Table of volume per atom and formation energy for crystals of space group I4/mmm

The table lists volume per atom and formation energy for 7 crystals of space group I4/mmm, calculated with PBEsol in VASP 6.6.1. Mean atomic mass: obtained from the formula, not computed.

| crystal | mean atomic mass (u) | volume per atom (Å³) | formation energy (eV/atom) |
|---|---|---|---|
| GaTl5Bi6 | 195 | 29.01 | 0.0604 |
| Pt8SiGe3 | 151 | 16.14 | -0.4863 |
| ZrGa3 | 75 | 16.72 | -0.5533 |
| Na2PbO2 | 57 | 15.93 | -1.0003 |
| Ca2Zr2Ni3O8 | 38 | 11.95 | -2.0391 |
| Na3In2F5 | 39 | 15.07 | -2.2333 |
| Zr4GeO10 | 40 | 10.57 | -3.0004 |

Where the formation energy is higher, the volume per atom is mostly larger as well. Against the trend, Pt8SiGe3, although its formation energy (-0.4863 eV/atom) is higher than that of ZrGa3 (-0.5533 eV/atom), has a volume per atom of 16.14 Å³, which is smaller than the 16.72 Å³ of ZrGa3.